For 7 crystals of three elements, the mean nearest-neighbour distance, density and Debye temperature were calculated with PBE using GPAW 26.7.0, and the results are given below.

<table>
<tr><th>crystal</th><th>mean nearest-neighbour distance (Å)</th><th>density (g/cm³)</th><th>elastic Debye temperature (K)</th></tr>
<tr><td>TiMo2B6 (R-3m)</td><td>1.95</td><td>6.4</td><td>856.94</td></tr>
<tr><td>HfNF (Pmn2_1)</td><td>2.12</td><td>8.4</td><td>359.80</td></tr>
<tr><td>LiInS2 (I-42d)</td><td>2.47</td><td>3.3</td><td>262.43</td></tr>
<tr><td>LiZnP (half-Heusler)</td><td>2.49</td><td>3.6</td><td>490.48</td></tr>
<tr><td>AlGa2Sb3 (I-4m2)</td><td>2.69</td><td>4.9</td><td>259.91</td></tr>
<tr><td>Y2MgSe4 (spinel)</td><td>2.69</td><td>4.3</td><td>230.36</td></tr>
<tr><td>RbKAu2 (Heusler)</td><td>3.56</td><td>6.2</td><td>109.83</td></tr>
</table>

The Debye temperature ranges from 109.83 K for RbKAu2 to 856.94 K for TiMo2B6. The mean nearest-neighbour distance generally runs against the Debye temperature: a higher Debye temperature mostly comes with a smaller mean nearest-neighbour distance. LiZnP has a higher Debye temperature than HfNF (490.48 K against 359.80 K), yet its mean nearest-neighbour distance is larger: 2.49 Å against 2.12 Å.